Using FLEUR, I obtained the maximum atomic spin moments of 17 crystals that contain nickel at the WC level. These calculated values are listed in the table. All calculations start from structures that I relaxed previously with r2SCAN. The mean atomic mass follows from the formula and does not depend on the calculations.

| crystal | max. spin moment of an atom (μB) | mean atomic mass (u) |
|---|---|---|
| FeNi6Sn (P4/mmm) | 2.893 | 65.8 |
| CrNiPdPt (P2/m) | 2.846 | 103.0 |
| Fe3Co2Ni (P4/mmm) | 2.774 | 57.3 |
| Fe6Co5Ni (Cmmm) | 2.773 | 57.4 |
| Mn4Ga5Ni (P4/mmm) | 2.608 | 62.7 |
| Fe3NiB2 (Cmcm) | 2.002 | 41.3 |
| CoNiPdPt (P2/m) | 1.999 | 104.8 |
| CoNi (NiAs type) | 1.704 | 58.8 |
| Co7Ni (Pmm2) | 1.666 | 58.9 |
| RbNiCl3 (P6_3/mmc) | 1.462 | 50.1 |
| Co2NiRhRu (Cm) | 1.421 | 76.1 |
| CoNi2RhRu (Cm) | 1.280 | 76.1 |
| Ni3Pt (Cu3Au type) | 0.709 | 92.8 |
| Ni6PtSn (P4/mmm) | 0.706 | 83.2 |
| Al2Ni3Pt3 (Fmmm) | 0.391 | 101.9 |
| VCo2Ni (R-3m) | 0.380 | 56.9 |
| AlNi3 (Cu3Au type) | 0.259 | 50.8 |

Across this set, the maximum atomic spin moment does not follow the mean atomic mass in any clear way.